**Formation energy, mean nearest-neighbour distance and density across a set of crystals of three elements**

None of the values in this table are measured. The formation energy, mean nearest-neighbour distance and density of these 9 crystals of three elements come from vdW-DF3-opt1 calculations carried out in Quantum ESPRESSO 7.5.

```
crystal   structure  formation energy (eV/atom)  mean nearest-neighbour distance (Å)  density (g/cm³)
W4SiGe7        Imm2                       -0.01                               2.6524             11.9
W4Si3Ge5       Imm2                       -0.08                               2.6337             11.3
W4Si7Ge        Imm2                       -0.28                               2.5981             10.1
TaNb2Ge6       C222                       -0.34                               2.6609              9.3
HfAl2Ru       F-43m                       -0.48                               2.7270              8.9
ZrAl2Ru       F-43m                       -0.51                               2.7363              6.5
TaNbSi         Fmmm                       -0.55                               2.6008             10.4
TiAl2Ru       F-43m                       -0.56                               2.6437              5.9
Sc2GeTe4      I-4m2                       -0.83                               2.8903              5.6
```

If we sort the table by formation energy, W4SiGe7 comes out on top with -0.01 eV/atom and Sc2GeTe4 at the bottom with -0.83 eV/atom. On the whole, density and formation energy move in the same direction here. Crystals with a higher density mostly show a higher formation energy.

A counterexample is TaNbSi, which has a higher density than TaNb2Ge6 (10.4 g/cm³ against 9.3 g/cm³) and still a formation energy that is lower (-0.55 eV/atom against -0.34 eV/atom). Among the crystals that contain tungsten, of which there are 3, the formation energy averages -0.12 eV/atom. The rest of the table averages -0.55 eV/atom. The series TiAl2Ru -0.56 eV/atom, ZrAl2Ru -0.51 eV/atom, HfAl2Ru -0.48 eV/atom swaps one element for its heavier neighbour in the same group, and the formation energy rises throughout.